### Calculated Poisson's ratio, shear modulus and formation energy of crystals that contain cadmium

For 7 crystals that contain cadmium, this entry gives Poisson's ratio, shear modulus and formation energy as obtained from rev-vdW-DF2 calculations in CP2K 2026.2. Unlike the other columns, the mean atomic mass requires no calculation beyond the formula.

| crystal | structure | Poisson's ratio | shear modulus (GPa) | formation energy (eV/atom) | mean atomic mass (u) |
|---|---|---|---|---|---|
| Cd2Bi2Se5 | P-3m1 | 0.27 | 23.1 | -0.4613 | 115.29 |
| CsRbCd2Br6 | Fm-3m | 0.29 | 13.6 | -1.4836 | 92.26 |
| Cd2TeS | P4/mmm | 0.30 | 27.8 | -0.3829 | 96.12 |
| ScCd | CsCl type | 0.30 | 32.6 | -0.3066 | 78.68 |
| Cd5Te4Se | I4/mmm | 0.31 | 22.4 | -0.3938 | 115.14 |
| TaCdSe2 | P-6m2 | 0.31 | 19.2 | -0.5954 | 112.83 |
| ZnCd3Se3S | R3m | 0.36 | 16.1 | -0.6499 | 83.95 |

Crystals with a higher shear modulus tend to have a higher formation energy as well. Compared with Cd5Te4Se, Cd2Bi2Se5 has a higher shear modulus, 23.1 GPa against 22.4 GPa. Even so, its formation energy of -0.4613 eV/atom is lower than that of Cd5Te4Se, -0.3938 eV/atom. Of the crystals listed, ScCd has the highest shear modulus, 32.6 GPa, and CsRbCd2Br6 the lowest, 13.6 GPa.